## Crystals that contain antimony: minimum optical phonon frequency, density and maximum zone-centre phonon frequency without LO shift

Calculations with PET-OMAD-S in UPET 0.3.1 were carried out for 11 crystals that contain antimony, and the resulting minimum optical phonon frequency, density and maximum zone-centre phonon frequency without LO shift are tabulated below. The mean atomic mass is not a calculated result but follows from the formula.

```
crystal       structure  min. optical phonon at Γ (cm⁻¹)  mean atomic mass (u)  density (g/cm³)  max. phonon at Γ, no LO shift (cm⁻¹)
Pt6BiSb            I4mm                            44.19                187.65           18.328                                 162.7
BaSrPd4Sb4         C2/m                            38.09                113.77            7.980                                 189.8
Cu3AuSb4           P2/m                            42.05                109.33            9.114                                 222.9
Sc2Sb2Te5Se          Cm                            47.90                105.04            5.889                                 236.2
AlIn2Sb2P          P3m1                            37.29                 88.52            4.981                                 316.6
Al3Ga3Sb5As        P3m1                            29.71                 81.15            4.836                                 346.0
AlIn2SbP2          Imm2                            53.50                 73.39            4.617                                 374.0
Ti5AlSb2         I4/mcm                            78.11                 63.73            6.101                                 446.4
Al3GaSbAs3           Cm                            54.81                 62.15            4.258                                 350.9
Al3SbAs2           Imm2                            73.89                 58.76            3.932                                 345.8
ScAl2Ga4SbN8      I-4m2                           -51.36                 38.23            5.165                                 661.4
```

A tendency is seen for the maximum zone-centre phonon frequency without LO shift to be lower in crystals whose mean atomic mass is higher. This does not hold for AlIn2SbP2 and Al3SbAs2. The mean atomic mass of AlIn2SbP2 is higher, 73.39 u against 58.76 u, while its maximum zone-centre phonon frequency without LO shift is higher, 374.0 cm⁻¹ against 345.8 cm⁻¹. A mean maximum zone-centre phonon frequency without LO shift of 405.9 cm⁻¹ is found for the 7 crystals that contain aluminium, compared with 202.9 cm⁻¹ for the rest.

Negative entries among the phonon frequencies stand for imaginary modes, which show that the structure is unstable in this form. Whether all of these crystals can be made is not shown by calculations of this kind. Some of them exist only on paper.